For 9 crystals of three elements I calculated the net spin moment per atom and density of states near the Fermi level with r2SCAN+rVV10 in VASP 6.6.1. The results are in the table that follows. I did not relax the structures in this step. They had been relaxed with PBE beforehand. I derived the mean atomic mass from each formula. It is not an output of the calculations.

```
crystal    structure  mean atomic mass (u)  net moment per atom (μB)  DOS within 0.2 eV of the Fermi level (states/eV per atom)
TaVSe4          Cmmm                  91.3                     0.305                                                        0.5
LaRu3Sn2      P6/mmm                 113.3                     0.256                                                        0.9
Co7SiGe         P3m1                  57.0                     1.189                                                        0.8
Co2NiRh         Pmm2                  69.9                     1.374                                                        0.8
VMoSe4          Cmmm                  77.1                     0.282                                                        0.7
Co4Cu3Ag      I4/mmm                  66.8                     0.929                                                        0.5
Mn3Fe3Ge2       R-3m                  59.7                     1.831                                                        0.6
TaCo2Cu       P4/mmm                  90.6                     0.256                                                        0.5
TaFeSe4         Cmmm                  92.1                     0.585                                                        0.7
```

Crystals with a higher mean atomic mass tend to have a smaller net spin moment per atom, though not in every case. I find that TaFeSe4 and VMoSe4 break the tendency. TaFeSe4 has the higher mean atomic mass (92.1 u to 77.1 u), while its net spin moment per atom, 0.585 μB, is larger than that of VMoSe4, 0.282 μB. Averaged over the 3 crystals that contain tantalum, the net spin moment per atom is 0.382 μB, against 0.977 μB for the rest.